Using Elk 10.4.9 with WC, we computed the effective electron mass, effective hole mass and band gap for a set of 7 crystals of two elements, listed in the table that follows. All calculations start from structures relaxed earlier with r2SCAN. WC tends to underestimate band gaps compared with measurement.

| crystal | structure | electron mass (mₑ) | hole mass (mₑ) | band gap (eV) |
|---|---|---|---|---|
| NaCl | rock salt | 0.39 | 1.253 | 5.06 |
| NaI | rock salt | 0.26 | 0.756 | 3.55 |
| Cs3As | Fm-3m | 0.15 | 0.733 | 0.60 |
| Cs3Sb | Fm-3m | 0.15 | 0.715 | 0.65 |
| ZrO2 | fluorite | 0.78 | 0.708 | 3.30 |
| BSb | zinc blende | 0.31 | 0.202 | 0.68 |
| InP | zinc blende | 0.04 | 0.095 | 0.45 |

Crystals with a larger band gap mostly have a larger effective electron mass as well, though the trend is not strict. Not every crystal fits, though. NaCl has a band gap of 5.06 eV against 3.30 eV for ZrO2, but its effective electron mass, at 0.39 mₑ, is smaller than the 0.78 mₑ of ZrO2.